For this sheet I ran TPSS calculations in VASP on 16 point defects in crystals that contain oxygen. The table gives the resulting maximum atomic spin moment and maximum gap near the Fermi level. The geometries come from a prior relaxation with PBEsol.

\begin{tabular}{lrrrr}
\hline
crystal & crystal structure & defect & max. spin moment of an atom (μB) & max. gap near the Fermi level (eV) \\
\hline
TiMnO3 & R3c & Ag-doped, cell of 40 atoms & 4.21 & 0.7 \\
SiO2 & P2\_1 & Si vacancy (site 1 of 2), cell of 35 atoms & 0.77 & 3.8 \\
MgTiB2O6 & R-3 & 25\% Cu & 0.67 & 1.5 \\
ZnCdW2O8 & P2 & 12.5\% F & 0.65 & 2.8 \\
Hf3TiO8 & I-42m & H interstitial, cell of 25 atoms & 0.59 & 3.4 \\
ZrHf3O8 & P2/m & Hf vacancy (site 1 of 2), cell of 23 atoms & 0.58 & 3.2 \\
Al2O3 & R-3c & Al vacancy, cell of 39 atoms & 0.38 & 5.8 \\
LiTa2AgO6 & R3 & Ta vacancy (site 2 of 2), cell of 39 atoms & 0.35 & 1.9 \\
YAlGaInO6 & R3 & Sn-doped, cell of 40 atoms & 0.33 & 2.1 \\
B2O3 & P3\_121 & B interstitial, cell of 46 atoms & 0.26 & 1.8 \\
Al3InO6 & R3 & Pb-doped, cell of 40 atoms & 0.24 & 1.8 \\
HfO2 & P2\_1/c & 12.5\% F & 0.21 & 3.6 \\
HfSiO4 & F-43m & B-doped, cell of 24 atoms & 0.17 & 4.8 \\
LiNbO3 & R3c & Ti-doped, cell of 40 atoms & 0.15 & 3.3 \\
NaCoO2 & P6\_3/mmc & Na vacancy, cell of 31 atoms & 0.12 & 1.0 \\
Rb3As5O9 & P31m & Rb vacancy, cell of 33 atoms & 0.10 & 3.4 \\
\hline
\end{tabular}

The maximum atomic spin moment is largest for Ag-doped TiMnO3, with 4.21 μB, and smallest for the Rb vacancy in Rb3As5O9, with 0.10 μB. I looked for a connection between the maximum gap near the Fermi level and the maximum atomic spin moment but see none that is clear. Split into two groups, the table gives a mean maximum atomic spin moment of 1.82 μB for the 3 crystals that contain titanium and 0.33 μB for all others.